The table below lists the maximum zone-centre phonon frequency without LO shift, Grüneisen parameter and entropy at 298 K of 8 crystals of two elements. All values were calculated with r2SCAN in VASP.

| crystal | max. phonon at Γ, no LO shift (cm⁻¹) | Grüneisen parameter at 300 K | entropy at 298 K (J/(K·mol of atoms)) |
|---|---|---|---|
| Al2Ru (Fddd) | 477 | 1.65 | 21.38 |
| AlAs (zinc blende) | 359 | 0.62 | 26.52 |
| MgSe (zinc blende) | 274 | 0.60 | 31.94 |
| Si7Sn (Amm2) | 495 | 0.54 | 21.61 |
| CdTe (zinc blende) | 137 | 0.62 | 47.60 |
| ZrO2 (P2_1/c) | 749 | 1.15 | 16.54 |
| CaCl2 (fluorite) | 200 | 2.08 | 35.06 |
| HgSe (P3_221) | 226 | 0.79 | 50.33 |

Of all the crystals in the table, ZrO2 has the highest maximum zone-centre phonon frequency without LO shift, at 749 cm⁻¹, and CdTe has the lowest maximum zone-centre phonon frequency without LO shift, at 137 cm⁻¹. There is a tendency in the table: where the entropy at 298 K is higher, the maximum zone-centre phonon frequency without LO shift is usually lower. It is a tendency, not a strict law, so some crystals may not follow it. Si7Sn does not follow this pattern. Its entropy at 298 K of 21.61 J/(K·mol of atoms) is higher than the 21.38 J/(K·mol of atoms) of Al2Ru, yet its maximum zone-centre phonon frequency without LO shift, 495 cm⁻¹, is higher than that of Al2Ru (477 cm⁻¹).